Table of outward shift of the neighbours and maximum shift of a host atom for point defects in crystals that contain arsenic

Calculated data: outward shift of the neighbours and maximum shift of a host atom of 10 point defects in crystals that contain arsenic. Method: PET-OMAD-S. Program: UPET 0.3.1.

| crystal | crystal structure | defect | mean outward shift of neighbours (Å) | max. shift of a host atom (Å) |
|---|---|---|---|---|
| ZrZn4As2P2 | P4/mmm | P-on-Zn antisite, cell of 36 atoms | 0.01 | 1.89 |
| Al3In2Sb2As3 | Cm | As vacancy (site 2 of 3), cell of 29 atoms | -0.14 | 0.98 |
| Mg4PbAs2P2 | P4/mmm | Pb-on-As antisite (8-fold site), cell of 36 atoms | 0.10 | 0.71 |
| Ga5InAs4P2 | Pm | As vacancy (site 1 of 4), cell of 23 atoms | -0.18 | 0.69 |
| Al2In2As3P | Fmm2 | As vacancy (site 2 of 2), cell of 39 atoms | -0.09 | 0.55 |
| Hf3As2S3 | P-62m | As vacancy, cell of 23 atoms | 0.22 | 0.39 |
| Al5GaAs6 | Pmm2 | Al vacancy (site 3 of 3), cell of 23 atoms | -0.20 | 0.33 |
| BaAg2As2 | I4/mmm | As vacancy, cell of 24 atoms | -0.10 | 0.18 |
| GaIn7Sb7As | Cm | Sb-on-In antisite (site 6 of 7), cell of 32 atoms | 0.08 | 0.13 |
| AlIn2Sb2As | P3m1 | In-on-Al antisite, cell of 24 atoms | 0.12 | 0.12 |

The outward shift of the neighbours does not follow the maximum shift of a host atom in any clear way in these data.